The table covers 9 crystals of space group P3m1. Their maximum zone-centre phonon frequency without LO shift, effective electron mass and density were obtained from calculations with r2SCAN in the unnamed code.

```
crystal     max. phonon at Γ, no LO shift (cm⁻¹)  electron mass (mₑ)  density (g/cm³)
Zn2HgTe2Se                                213.86                0.05            6.394
Zn3Te2S                                   301.42                0.16            5.249
Zn3PbS4                                   335.83                0.70            4.878
SiGe                                      414.74                0.28            3.915
YAlGaN3                                   681.55                0.42            5.871
MgGePN                                    720.54                0.32            3.510
GeSiC2                                    813.33                0.36            4.660
ScAl5N6                                   858.51                0.99            3.310
Si7GeC8                                   953.79                0.36            3.603
```

The highest density belongs to Zn2HgTe2Se and the lowest density to ScAl5N6. Crystals with a higher density tend to have a lower maximum zone-centre phonon frequency without LO shift. The trend does not hold for YAlGaN3 compared with Zn3PbS4. With a density of 5.871 g/cm³ against 4.878 g/cm³, YAlGaN3 still has the higher maximum zone-centre phonon frequency without LO shift, 681.55 cm⁻¹ against 335.83 cm⁻¹. The 3 crystals that contain zinc have a mean density of 5.507 g/cm³. For the others, the mean is 4.145 g/cm³.